Crystals of 5 elements compared by mean nearest-neighbour distance and effective electron mass

With r2SCAN in the unnamed plane-wave code, we calculate the mean nearest-neighbour distance and effective electron mass of 10 crystals of 5 elements and list them below. The formula gives the mean atomic mass directly, independent of the calculations.

| crystal | structure | mean nearest-neighbour distance (Å) | electron mass (mₑ) | mean atomic mass (u) |
|---|---|---|---|---|
| Ba2ZnCdSe2O2 | Pm | 2.34 | 0.3 | 80 |
| Zn4Cd2TeSe2S3 | Cm | 2.43 | 0.1 | 72 |
| GaAg2BSe3S | P1 | 2.19 | 0.2 | 71 |
| Zn3Al3Sb2AsSe3 | Cm | 2.48 | 0.1 | 69 |
| LuScAlBiO6 | R3 | 2.02 | 1.1 | 55 |
| MgZnGaAgS4 | I-4 | 2.34 | 0.2 | 49 |
| HfSiGeSnO8 | Cmm2 | 1.86 | 0.4 | 44 |
| YSc2Ga2InN6 | Cm | 2.18 | 0.5 | 43 |
| Y2Sc3Al2InN8 | Pmm2 | 2.19 | 0.4 | 37 |
| K3NaTeSeO8 | P3m1 | 1.97 | 0.7 | 34 |

The mean nearest-neighbour distance and the effective electron mass mostly move in opposite directions in this table. LuScAlBiO6 and HfSiGeSnO8 break the tendency. The mean nearest-neighbour distance is larger for LuScAlBiO6 (2.02 Å, against 1.86 Å), while the effective electron mass is larger for LuScAlBiO6 (1.1 mₑ, against 0.4 mₑ). Of all entries, Zn3Al3Sb2AsSe3 shows the largest mean nearest-neighbour distance (2.48 Å), while HfSiGeSnO8 shows the smallest mean nearest-neighbour distance (1.86 Å).